Below are the calculated mean nearest-neighbour distance and band gap of 9 films that contain chlorine. All values come from PBE calculations in VASP.

```
crystal          crystal structure                               film  mean nearest-neighbour distance (Å)  band gap (eV)
CsMgCl3(11-20)                   –             7 Å, Cl at the surface                                2.693           4.74
Li4BrCl3(11-20)               R-3m                              5.6 Å                                2.499           4.24
Sn2Cl(110)                       –   9 Å, H-capped, Cl at the surface                                2.524           0.00
Ge4Cl(0001)                      –  13 Å, H-capped, Cl at the surface                                2.362           0.00
Cs3ClO(010)                   Pnma                              9.0 Å                                2.816           1.16
Cs2LiCl3(110)                 Cmcm                             12.6 Å                                2.708           4.34
Mg2ClF3(100)                     –             9 Å, Cl at the surface                                2.064           3.35
LiCl(110)                rock salt                             14.6 Å                                2.452           5.20
K4NaCl5(11-20)                R-3m                              6.6 Å                                3.021           4.07
```

In this set, Mg2ClF3(100) has the smallest mean nearest-neighbour distance, 2.064 Å, and K4NaCl5(11-20) the largest, 3.021 Å. The band gap does not follow the mean nearest-neighbour distance in any clear way here.